# Table of minimum direct gaps: crystals that contain oxygen

We calculated the minimum direct gaps of 15 crystals that contain oxygen with LDA+U in SIESTA 5.4.2 and give the results in the table. These values rest on structures relaxed earlier with PBEsol. Mean atomic masses are given for comparison. They follow from the formula and are not an output of the calculations.

```
crystal,structure,minimum direct gap (eV),mean atomic mass (u)
MgTi2O5,Cmcm,3.23,25.00
CdSiO3,R32,2.20,37.70
BaSr2Ti3O9,P-3m1,2.45,40.01
TiO2,P3_221,3.89,26.62
ZnSiO3,R32,3.86,28.29
ZrTiO4,R-3m,2.26,33.85
SiO2,P3_221,5.99,20.03
TiO2,I4_1/amd,2.81,26.62
Sr2ZrTiO6,Pmm2,2.75,41.03
Si2SnO6,C222,3.21,30.10
GeO2,P3_221,3.29,34.88
MgTiO3,C2/c,3.70,24.03
MgGeO3,C2/c,2.66,28.99
MgV2O6,C2/m,2.94,24.69
ZrTiO4,Pmma,2.65,33.85
```

The minimum direct gap is largest for SiO2 (5.99 eV) and smallest for CdSiO3 (2.20 eV). In most cases a crystal whose minimum direct gap is larger than another's has a mean atomic mass that is lower.

Compare ZnSiO3 and MgV2O6: the minimum direct gap is 3.86 eV for ZnSiO3 and 2.94 eV for MgV2O6, while the mean atomic mass is 28.29 u and 24.69 u. So here the larger minimum direct gap goes with the higher mean atomic mass. Compare MgTi2O5 and GeO2. Their minimum direct gaps nearly match (3.23 eV against 3.29 eV), while their mean atomic masses are clearly apart (25.00 u against 34.88 u).